**The minimum optical phonon frequency and formation energy of crystals of space group P3m1**

This table brings together 12 crystals of space group P3m1 and reports their minimum optical phonon frequency and formation energy, which we compute with SevenNet-l3i5+D3(BJ) in SevenNet 0.13.0. The formula alone determines the mean atomic mass, so this column is not a calculated result.

| crystal | mean atomic mass (u) | min. optical phonon at Γ (cm⁻¹) | formation energy (eV/atom) |
|---|---|---|---|
| ZnPb2I6 | 138 | 10 | -0.842 |
| HgPb2I6 | 153 | 10 | -0.794 |
| CdPb2I6 | 143 | 10 | -0.895 |
| GaIn3Te2Se2 | 103 | 14 | -0.347 |
| In4Te2SeS | 103 | 16 | -0.387 |
| Zr2SeS3 | 60 | 29 | -1.544 |
| LaAgSeO | 85 | 39 | -1.675 |
| Zn2PCl | 49 | 60 | -0.437 |
| ScIn3N4 | 56 | 63 | -0.452 |
| LaYO3 | 55 | 113 | -3.532 |
| GeSeS | 61 | 131 | -0.261 |
| LuScO3 | 54 | 144 | -3.620 |

The mean atomic mass varies from crystal to crystal without any evident link to the formation energy.